Each row gives substitution energy, change in volume per atom and distance to the site's neighbours for one of 15 scandium-doped crystals. The values come from PBEsol calculations in VASP 6.6.1.

| crystal | crystal structure | defect | substitution energy (eV) | change in volume (%) | mean distance to neighbours (Å) |
|---|---|---|---|---|---|
| LuYO3 | P3m1 | Sc-doped, cell of 30 atoms | 0.60 | -0.6 | 2.0465 |
| Zr3Ge3N8 | R3 | Sc-doped, cell of 28 atoms | 1.34 | 1.3 | 2.0957 |
| Si4SnC5 | P3m1 | Sc-doped, cell of 40 atoms | -1.23 | -0.7 | 2.1154 |
| Ga3InO6 | R3 | Sc-doped, cell of 40 atoms | -4.86 | -0.5 | 2.1208 |
| ZrSiC2 | P3m1 | Sc-doped, cell of 32 atoms | 0.78 | -0.5 | 2.1533 |
| ZrNbO4 | P-4m2 | Sc-doped, −2.4% biaxial strain in the (001) plane, cell of 24 atoms | -4.32 | 1.0 | 2.2100 |
| CaMgF4 | P4/mmm | Sc-doped, cell of 24 atoms | 1.92 | -1.4 | 2.2189 |
| BaH2 | Pnma | Sc-doped, cell of 24 atoms | 0.89 | -8.2 | 2.3363 |
| LuNiSb | half-Heusler | Sc-doped, cell of 24 atoms | -0.09 | -0.8 | 2.6298 |
| HfCo | CsCl type | Sc-doped, cell of 32 atoms | -0.07 | 0.0 | 2.7308 |
| Ti3WSi4 | Pmm2 | Sc-doped, cell of 32 atoms | 0.50 | 1.2 | 2.8131 |
| ZrCoNiSi2 | I-4m2 | Sc-doped, cell of 25 atoms | 0.18 | 0.1 | 2.9590 |
| ZrAg | R-3m | Sc-doped, cell of 32 atoms | -0.04 | 0.2 | 3.0196 |
| HfZn2 | cubic Laves | Sc-doped, cell of 24 atoms | -0.24 | 0.3 | 3.0424 |
| YIr2 | cubic Laves | Sc-doped, cell of 24 atoms | 0.24 | -0.8 | 3.1075 |

The substitution energy does not follow the change in volume per atom in any clear way in these data. The 3 crystals that contain oxygen have a mean substitution energy of -2.86 eV. The others have a mean of 0.35 eV. Sc-doped CaMgF4 has the highest substitution energy in the table, at 1.92 eV. Sc-doped Ga3InO6 has the lowest, at -4.86 eV. The energies below are for neutral defects, with atoms exchanged with the pure elements.